This table lists the effective hole mass and band gap of 11 crystals that contain scandium. We calculate all values with LDA in FLEUR MaX-R8.1. Before these calculations, we relax all crystal structures with r2SCAN.

```
crystal            structure  hole mass (mₑ)  band gap (eV)
LiScRhSb               F-43m           0.371           0.90
ScInN2                Pmn2_1           1.112           1.51
Sc2AlIn3N6              C2/m           0.484           1.92
ScInN2                 P-4m2           1.111           1.20
Sc2InN3                P-3m1           0.402           0.70
ScN                 P6_3/mmc           0.335           0.33
Sc2TeS2                 Immm           0.261           0.71
ScAlO3      cubic perovskite           0.632           1.42
Sc2AlN3                 C2/m           0.306           0.36
LaSc2AlO6              P-3m1           1.260           2.97
Sc3Al2InN6               P-1           0.491           1.33
```

The data show a tendency for the band gap to follow the effective hole mass, so crystals with a larger effective hole mass mostly show a larger band gap. ScInN2 (P-4m2) and Sc2AlIn3N6 run against this tendency: ScInN2 (P-4m2) has the larger effective hole mass (1.111 mₑ against 0.484 mₑ), yet its band gap is smaller (1.20 eV against 1.92 eV).